### Gap between filled and empty levels and defect formation energy of point defects in crystals that contain bromine

Ran 11 point defects in crystals that contain bromine in GPAW with PBEsol. The table lists the resulting gap between filled and empty levels and defect formation energy.

| crystal | crystal structure | defect | gap between filled and empty levels (eV) | defect formation energy (eV) |
|---|---|---|---|---|
| Li3Ag3BrCl5 | P3m1 | Ag interstitial, cell of 37 atoms | 0.0 | 1.9 |
| CdBiBrO2 | P2_1/m | Cd vacancy, cell of 29 atoms | 0.2 | 4.6 |
| CaH12Br2O6 | P321 | Br interstitial, cell of 43 atoms | 0.5 | 1.2 |
| Cs2Ge2Br3Cl3 | Cm | Br-on-Cl antisite (1-fold site), cell of 30 atoms | 0.7 | 0.3 |
| Li2IBr | P3m1 | Br vacancy, cell of 35 atoms | 0.7 | 4.3 |
| CsRbGe2Br6 | Pm | Ge vacancy (site 2 of 2), cell of 29 atoms | 1.2 | 1.6 |
| CsBr | rock salt | O interstitial, cell of 33 atoms | 2.7 | 1.1 |
| CsCaI2Br | Pmmm | I-on-Br antisite, cell of 30 atoms | 3.5 | 0.7 |
| Cs3Rb2I3Br2 | I4/mmm | Br-on-I antisite (next to 2 Cs and 4 Rb), cell of 30 atoms | 3.7 | -0.4 |
| Rb2IBr | P4/mmm | Br-on-I antisite, cell of 32 atoms | 3.9 | -0.5 |
| Cs5Br2Cl3 | Cmmm | Br-on-Cl antisite (site 2 of 2), cell of 30 atoms | 4.7 | 0.2 |

The gap between filled and empty levels of the Br-on-Cl antisite in Cs5Br2Cl3 is the largest here, 4.7 eV. That of the Ag interstitial in Li3Ag3BrCl5 is the smallest, 0.0 eV. Most crystals here follow one pattern. The larger the gap between filled and empty levels, the lower the defect formation energy. A few break it. Not all pairs follow. For the O interstitial in CsBr, gap between filled and empty levels is 2.7 eV and defect formation energy is 1.1 eV. For the Br-on-Cl antisite in Cs2Ge2Br3Cl3, gap between filled and empty levels is 0.7 eV and defect formation energy is 0.3 eV. So the larger gap between filled and empty levels comes with the higher defect formation energy here.

All defects here are neutral. Energies refer to exchange of atoms with the pure elements.